# Results for films with (100) faces that contain nitrogen: minimum direct gap and mean nearest-neighbour distance

The table lists the calculated minimum direct gap and mean nearest-neighbour distance of 15 films with (100) faces that contain nitrogen. All values were obtained with r2SCAN in VASP 6.6.1.

```
crystal         crystal structure    film  minimum direct gap (eV)  mean nearest-neighbour distance (Å)
NaNO2(100)                   Imm2   8.9 Å                     2.76                                1.544
GaB2N3(100)                  Imm2   8.2 Å                     2.87                                1.587
ZrBN2Cl(100)                I-4m2   3.9 Å                     3.27                                1.646
B3P2N(100)                   Imm2   9.0 Å                     1.75                                1.668
ZnSiN2(100)                Pna2_1  10.5 Å                     2.45                                1.760
GaAlN2(100)                Pca2_1  13.6 Å                     2.74                                1.860
AlGa2N3(100)               Cmc2_1   9.5 Å                     2.66                                1.877
Sc3Al2N5(100)                C2/m  17.6 Å                     1.23                                2.050
ScIn2N3(100)               Cmc2_1   5.3 Å                     1.32                                2.077
YSc4N5(100)                  I4/m   3.6 Å                     1.28                                2.109
Au4IN(100)                  I-4m2   3.6 Å                     0.18                                2.120
Sc5InN6(100)                 C2/m  14.3 Å                     0.56                                2.168
In2AsN(100)                Pmn2_1   5.8 Å                     0.99                                2.234
YSc2In3N6(100)               C2/m   7.0 Å                     2.05                                2.267
YSc2InN4(100)              I4/mmm   7.0 Å                     1.48                                2.267
```

In general, a larger minimum direct gap is accompanied by a smaller mean nearest-neighbour distance. One deviation from the trend is found when YSc2In3N6(100) is compared with Sc3Al2N5(100): with a larger minimum direct gap (2.05 eV against 1.23 eV), YSc2In3N6(100) nevertheless has a mean nearest-neighbour distance that is larger (2.267 Å against 2.050 Å).

For NaNO2(100) and GaAlN2(100), nearly identical minimum direct gaps (2.76 eV vs 2.74 eV) are accompanied by distinctly different mean nearest-neighbour distances (1.544 Å vs 1.860 Å). A mean minimum direct gap of 2.76 eV is obtained for the 3 crystals that contain gallium, compared with 1.61 eV for the rest.